Results for crystals that contain germanium: minimum direct gap, volume per atom, formation energy and density

This table gives calculated values, not measured ones: the minimum direct gap, volume per atom, formation energy and density of 9 crystals that contain germanium, obtained with PBEsol in VASP.

```
crystal     structure  minimum direct gap (eV)  volume per atom (Å³)  formation energy (eV/atom)  density (g/cm³)
Hf2Ge3SnO9       P3m1                     3.16                  13.8                       -2.20             6.73
Zn2GeSnO6        C2/m                     1.55                  11.5                       -1.62             6.05
ZrSiGe4N8         R3m                     1.82                  10.3                       -0.46             5.99
ZnGeO3           R-3c                     1.29                  11.0                       -1.44             5.61
SrTi2GeO6      P4/mmm                     2.12                  11.6                       -2.69             5.05
CaGe2O5          C2/c                     2.70                  11.4                       -2.21             4.81
Mg2GeO4         P-3m1                     3.43                  11.0                       -2.39             3.99
TiGeO4           P312                     4.08                  21.4                       -2.36             2.39
Zr2SiGeO8          P3                     4.72                  24.0                       -2.77             2.37
```

The formation energy ranges from -2.77 eV/atom for Zr2SiGeO8 to -0.46 eV/atom for ZrSiGe4N8. A larger minimum direct gap tends to go with a lower formation energy in this table. Hf2Ge3SnO9 departs from this tendency: its minimum direct gap is larger than that of SrTi2GeO6 (3.16 eV against 2.12 eV), yet its formation energy is higher (-2.20 eV/atom against -2.69 eV/atom).